# Calculated density and volume per atom of crystals that contain oxygen

Below are PET-OMAD-S values of density and volume per atom for 13 crystals that contain oxygen, all calculated with UPET.

| crystal | density (g/cm³) | volume per atom (Å³) |
|---|---|---|
| SiGeO4 (P2_12_12) | 5.39 | 8.45 |
| NaTeH6O6F (R3) | 3.19 | 9.43 |
| MgO2 (R-3m) | 3.11 | 10.01 |
| LiNbO3 (R-3c) | 4.64 | 10.58 |
| Hf3SnO8 (Pmmm) | 10.13 | 10.68 |
| GaInO3 (R-3) | 6.90 | 11.19 |
| TiSnO3 (cubic perovskite) | 6.02 | 11.84 |
| LiNb2AgO6 (R3) | 5.45 | 12.08 |
| MgVAsO6 (Cm) | 3.62 | 12.56 |
| Ca3CdO4 (Pm-3m) | 4.61 | 13.36 |
| SnO2 (P3_221) | 5.06 | 16.48 |
| Au2IO3 (R-3m) | 9.31 | 16.91 |
| HfO2 (P6_422) | 4.80 | 24.25 |

- Within these crystals, the volume per atom gives little guide to the density.
- Density equals the mean atomic mass divided by the volume per atom. With mass in u and volume in Å³, multiplying by 1.6605 gives g/cm³.
- Of all entries, HfO2 has the largest volume per atom, at 24.25 Å³, and SiGeO4 the smallest volume per atom, at 8.45 Å³.
- The volume per atom of LiNbO3 (10.58 Å³) is close to that of Hf3SnO8 (10.68 Å³), yet their density values differ clearly (4.64 g/cm³ and 10.13 g/cm³).